Calculated maximum gap near the Fermi level and maximum atomic spin moment of antimony-doped crystals

We calculated the maximum gap near the Fermi level and maximum atomic spin moment of 18 antimony-doped crystals. The method was HSE06@PBE. The calculations ran in GPAW. The structures used here come from an earlier relaxation with PBEsol.

| crystal | crystal structure | defect | max. gap near the Fermi level (eV) | max. spin moment of an atom (μB) |
|---|---|---|---|---|
| GeSe2 | Fdd2 | Sb-doped, cell of 36 atoms | 0.683 | 0.1 |
| MgSiN2 | Pna2_1 | Sb-doped, cell of 32 atoms | 2.618 | 0.1 |
| Li4GeO4 | Cmcm | Sb-doped, cell of 36 atoms | 2.790 | 0.2 |
| K2HgO2 | I4/mmm | Sb-doped, cell of 25 atoms | 1.790 | 0.2 |
| GeO2 | P4_12_12 | Sb-doped, cell of 24 atoms | 2.228 | 0.2 |
| SiGe2SnO8 | C2 | Sb-doped, cell of 24 atoms | 2.344 | 0.2 |
| SiGeSn2O8 | C2 | Sb-doped, cell of 24 atoms | 2.095 | 0.2 |
| SiO2 | Fddd | Sb-doped, cell of 36 atoms | 3.735 | 0.2 |
| HfSi2SnO8 | I-4m2 | Sb-doped, cell of 36 atoms | 1.832 | 0.2 |
| Si3GeO8 | P-4 | Sb-doped, cell of 24 atoms | 3.323 | 0.2 |
| SiGeO4 | I-4 | Sb-doped, cell of 30 atoms | 2.544 | 0.2 |
| Ga2CdS4 | I-4 | Sb-doped, cell of 35 atoms | 1.244 | 0.2 |
| Zn3CdSeS3 | R3m | Sb-doped, cell of 32 atoms | 1.192 | 0.2 |
| Zn4CdSe4S | R3m | Sb-doped, cell of 30 atoms | 0.969 | 0.2 |
| Zn2SeS | R3m | Sb-doped, cell of 28 atoms | 1.291 | 0.3 |
| K2PdCl4 | P4/mmm | Sb-doped, cell of 28 atoms | 1.585 | 0.3 |
| MgF2 | P4_2/mnm | Sb-doped, −2.4% biaxial strain in the (001) plane, cell of 24 atoms | 3.279 | 0.3 |
| BeF2 | P6_222 | Sb-doped, cell of 27 atoms | 3.041 | 0.4 |

The largest maximum gap near the Fermi level in the table belongs to Sb-doped SiO2, at 3.735 eV. The smallest belongs to Sb-doped GeSe2, at 0.683 eV. Compare the maximum atomic spin moment with the maximum gap near the Fermi level. No clear pattern appears.